Listed below are 9 films that contain silicon. For each, the surface energy, minimum direct gap and electron affinity were calculated with LDA, using VASP.

\begin{tabular}{lrrrrr}
\hline
crystal & crystal structure & film & surface energy (J/m²) & minimum direct gap (eV) & electron affinity (eV) \\
\hline
Si2N2O(010) & Cmc2\_1 & 11.0 Å & 2.36 & 3.22 & 3.712 \\
SiGeN2O(100) & P2\_1 & 14.3 Å & 1.94 & 3.25 & 3.904 \\
Si3N4(0001) & P6\_3/m & 7.2 Å & 3.14 & 1.86 & 4.169 \\
SiO2(001) & P4\_32\_12 & 15.5 Å & 2.29 & 3.80 & 4.407 \\
SiPbC2(11-20) & P3m1 & 5.1 Å & 1.07 & 0.47 & 4.585 \\
Si2GeC(100) & Pmn2\_1 & 8.4 Å & 1.32 & 0.73 & 4.666 \\
ZnSiN2(11-20) & R3m & 4.5 Å & 1.76 & 1.41 & 4.780 \\
ZnSiAsP(11-20) & R3m & 7.7 Å & 0.82 & 0.83 & 4.926 \\
SiGeO4(100) & Pmn2\_1 & 5.5 Å & 1.61 & 3.01 & 5.345 \\
\hline
\end{tabular}

As a rule, a higher surface energy comes with a larger minimum direct gap. The trend is clear but not strict. Against the trend, the minimum direct gap of Si3N4(0001) is smaller than that of SiGeN2O(100), at 1.86 eV against 3.25 eV. This holds although the surface energy of Si3N4(0001) is higher, at 3.14 J/m² against 1.94 J/m².

SiO2(001) has the largest minimum direct gap, with 3.80 eV. SiPbC2(11-20) has the smallest, with 0.47 eV. The mean minimum direct gap is 3.32 eV for the 4 crystals that contain oxygen. It is 1.06 eV for the remaining crystals.